## Crystals with the half-Heusler structure: elastic constant C11, formation energy and lattice parameter a

The table lists the elastic constant C11, formation energy and lattice parameter a of 13 crystals with the half-Heusler structure. All values were calculated with SevenNet-l3i5 in SevenNet.

| crystal | C11 (GPa) | formation energy (eV/atom) | a (Å) |
|---|---|---|---|
| MnPtSi | 116 | -0.330 | 5.8844 |
| TiNiGe | 246 | -0.711 | 5.6255 |
| MnAgSi | 88 | 0.305 | 6.0085 |
| BaMgGe | 71 | -0.378 | 7.3496 |
| SrMgGe | 72 | -0.436 | 7.0697 |
| VCoSi | 271 | -0.428 | 5.4477 |
| NiRuSi | 346 | -0.015 | 5.4725 |
| NbCoSi | 241 | -0.497 | 5.6648 |
| VNiAs | 162 | -0.238 | 5.6433 |
| VFeSb | 308 | -0.249 | 5.7874 |
| CaMgGe | 88 | -0.504 | 6.7994 |
| ThNiSn | 208 | -0.704 | 6.5706 |
| YPtSb | 147 | -1.227 | 6.6246 |

The range of the elastic constant C11 runs from 71 GPa for BaMgGe to 346 GPa for NiRuSi. The lattice parameter a and the elastic constant C11 tend to move in opposite directions. A larger lattice parameter a mostly comes with a lower elastic constant C11. An exception appears with VFeSb and TiNiGe. Of the two, VFeSb has the larger lattice parameter a: 5.7874 Å versus 5.6255 Å. Its elastic constant C11, however, is higher: 308 GPa versus 246 GPa. We see the same break with ThNiSn and MnPtSi. For ThNiSn, the lattice parameter a is 6.5706 Å. For MnPtSi, it is 5.8844 Å. So ThNiSn has the larger lattice parameter a of the two. Still, its elastic constant C11 is higher: 208 GPa for ThNiSn and 116 GPa for MnPtSi. Down one group, in the series CaMgGe 88 GPa, SrMgGe 72 GPa, BaMgGe 71 GPa, the elastic constant C11 decreases steadily.